### Density of states near the Fermi level, volume per atom and formation energy of crystals of space group Pm, as calculated

What you see in the table are the density of states near the Fermi level, volume per atom and formation energy of 14 crystals of space group Pm, calculated with PBEsol using VASP 6.6.1.

```
crystal      DOS within 0.2 eV of the Fermi level (states/eV per atom)  volume per atom (Å³)  formation energy (eV/atom)
NiPd3Pt2Ge3                                                      0.236                  14.4                     -0.4901
NiPd4PtSi3                                                       0.243                  13.6                     -0.6723
NiPt3Si4                                                         0.269                  14.1                     -0.7018
PdPt2RuSi4                                                       0.270                  14.5                     -0.7316
CoNi3Si3Ge                                                       0.277                  12.0                     -0.5436
Hf2NiPtSi4                                                       0.283                  14.6                     -0.6731
Ni2AuPtSi4                                                       0.384                  13.8                     -0.4102
Ga2Tl2Bi3Sb                                                      0.482                  27.8                      0.0631
NiPd3Ir2Si3                                                      0.508                  13.4                     -0.6152
VNi2PtSi4                                                        0.546                  13.6                     -0.3765
ZrHfW2Si4                                                        0.622                  15.4                     -0.4146
TiNi2PdGe4                                                       0.646                  14.8                     -0.3273
Ti2TaNi2Si3                                                      0.847                  13.7                     -0.4558
Ti3Ta2WSi2                                                       1.223                  15.6                     -0.2280
```

- The formation energy spans from -0.7316 eV/atom for PdPt2RuSi4 up to 0.0631 eV/atom for Ga2Tl2Bi3Sb.
- If you sort by formation energy, the density of states near the Fermi level tends to climb along with it. It is a tendency, not a strict rule.
- Ga2Tl2Bi3Sb and Ti2TaNi2Si3 go against the trend. Ga2Tl2Bi3Sb has the higher formation energy of the two (0.0631 eV/atom versus -0.4558 eV/atom), but its density of states near the Fermi level of 0.482 states/eV per atom is lower than the 0.847 states/eV per atom we get for Ti2TaNi2Si3.
- The 11 crystals that contain silicon have a mean formation energy of -0.5293 eV/atom. For the rest, the mean is -0.2514 eV/atom.